The table lists the bulk modulus, density and Young's modulus of 9 crystals of space group P-3m1, calculated with PET-OMAD-S in UPET 0.3.1.

```
crystal     bulk modulus (GPa)  density (g/cm³)  Young's modulus (GPa)
CsRb2I3                  12.21              4.4                     19
Ca3Cd2Hg                 37.05              5.7                     52
Y3ZnTl2                  60.85              8.3                     62
Mg2AlGaAu4              103.08             10.9                    105
NbGaC2                  173.38              6.1                    169
ZrCu2N2                 177.89              7.6                    198
AlRu3Si2                233.38              8.6                    287
HfTa5C6                 293.83             14.4                    416
Hf2TaC3                 255.18             13.5                    424
```

At 293.83 GPa, HfTa5C6 showed the highest bulk modulus of the table. CsRb2I3 showed the lowest bulk modulus, at 12.21 GPa. As a tendency, the Young's modulus was higher for crystals with a higher bulk modulus. HfTa5C6 and Hf2TaC3 did not follow this tendency. HfTa5C6 had the higher bulk modulus of the two (293.83 GPa against 255.18 GPa), but its Young's modulus of 416 GPa was lower than the 424 GPa of Hf2TaC3.